This table covers 10 sheets that contain nickel. For each crystal it gives the mean nearest-neighbour distance, maximum atomic spin moment and layer spacing. The values come from calculations with PBE+D3(BJ), run in VASP 6.6.1.

```
crystal	form	mean nearest-neighbour distance (Å)	max. spin moment of an atom (μB)	layer spacing (Å)
Ni2PBr2Cl	2 layers	2.343	0.78	7.495
CaNiPI	2 layers	2.623	0.28	7.375
NiICl	parallel, Cl over I	2.531	1.31	6.592
NiI2	2 layers	2.713	1.23	6.494
Ni3CuI8	2 layers	2.700	1.16	6.441
NiPS3	2 layers	2.122	1.20	6.197
NiBr2	2 layers	2.531	1.37	6.099
NiBrCl	turned 180°, Cl over Cl	2.444	1.41	5.929
TiNiCl6	2 layers	2.354	1.42	5.787
CrNiO4	2 layers	1.898	1.87	4.514
```

In most cases, the crystal with the larger maximum atomic spin moment has the smaller layer spacing. NiICl and Ni3CuI8 go against this tendency. The maximum atomic spin moment of NiICl is larger, at 1.31 μB against 1.16 μB. Yet its layer spacing is larger, at 6.592 Å against 6.441 Å. The mean maximum atomic spin moment is 0.75 μB for the 3 crystals that contain phosphorus. It is 1.40 μB for all other crystals. The largest maximum atomic spin moment belongs to CrNiO4. The smallest maximum atomic spin moment belongs to CaNiPI.